Worked example: bulk modulus and Debye temperature of crystals that contain yttrium

Consider the 18 crystals that contain yttrium in the table below, whose bulk modulus and Debye temperature have been obtained from SevenNet-0 calculations run in SevenNet 0.13.0.

\begin{tabular}{lrrr}
\hline
crystal & structure & bulk modulus (GPa) & elastic Debye temperature (K) \\
\hline
Y2Si2O7 & Fd-3m & 209.63 & 696.5 \\
YSc6GaN8 & P-1 & 195.03 & 657.0 \\
YZrB4 & Immm & 193.80 & 673.5 \\
YAl4Ga2InO12 & R3 & 190.82 & 536.9 \\
YScGa2O6 & P-3m1 & 167.04 & 540.5 \\
YAlO3 & R32 & 166.21 & 582.9 \\
YGa3O6 & R3 & 161.52 & 479.0 \\
YFeNi2Pt2 & Amm2 & 158.05 & 270.4 \\
YScSi2O7 & C2/m & 139.08 & 569.0 \\
YNbO4 & C2/c & 130.50 & 441.1 \\
LaY5Al2O12 & Cm & 129.95 & 461.6 \\
LaY2AlO6 & Cmc2\_1 & 121.03 & 434.4 \\
Y3InPN3 & P4/mmm & 113.53 & 441.8 \\
YNbO4 & P-1 & 106.50 & 359.6 \\
YAl3 & Cu3Au type & 77.17 & 362.7 \\
Y2CoSn8 & P4/mmm & 63.31 & 130.0 \\
YPb3 & Cu3Au type & 49.54 & 95.2 \\
Y4BrCl3O4 & I4mm & 28.26 & 275.4 \\
\hline
\end{tabular}

Of all the crystals in the table, Y2Si2O7 has the highest Debye temperature, 696.5 K, and YPb3 the lowest, 95.2 K. As a rule, though not without exceptions, a higher Debye temperature goes together with a higher bulk modulus in this table. A case that runs against it is Y3InPN3, whose Debye temperature of 441.8 K exceeds the 270.4 K of YFeNi2Pt2, while its bulk modulus of 113.53 GPa is lower than the value for YFeNi2Pt2, 158.05 GPa. The 3 crystals that contain scandium have a mean Debye temperature of 588.8 K, while the others average 416.1 K. Whether every crystal in the list can be made is not something these calculations reveal, and some of them exist only on paper.